The table below lists the elastic constant C11 and bulk modulus of 9 crystals of space group R3m, all calculated with PET-OMat-S in UPET.

```
crystal       C11 (GPa)  bulk modulus (GPa)
ZrNbSiB             245                 154
Ni2PdRu2Si10        176                 145
ScIn3B3             123                  58
VCrCd2Pt2           118                 104
Si4Ge5Pb            108                  60
NiSnAs2              91                  66
Ga2In2SbAs3          80                  47
Ga3InBBi5            57                  37
K4ZnSeC              26                  16
```

- The bulk modulus ranges from 16 GPa for K4ZnSeC up to 154 GPa for ZrNbSiB.
- Crystals with a higher elastic constant C11 mostly have a higher bulk modulus as well.
- The trend does not hold for ScIn3B3 and NiSnAs2. The elastic constant C11 of ScIn3B3 (123 GPa) exceeds that of NiSnAs2 (91 GPa), while the bulk modulus of ScIn3B3 (58 GPa) is lower than the 66 GPa of NiSnAs2.
- Split the table in two: 3 crystals contain silicon and average a bulk modulus of 120 GPa, and the remaining ones average 55 GPa.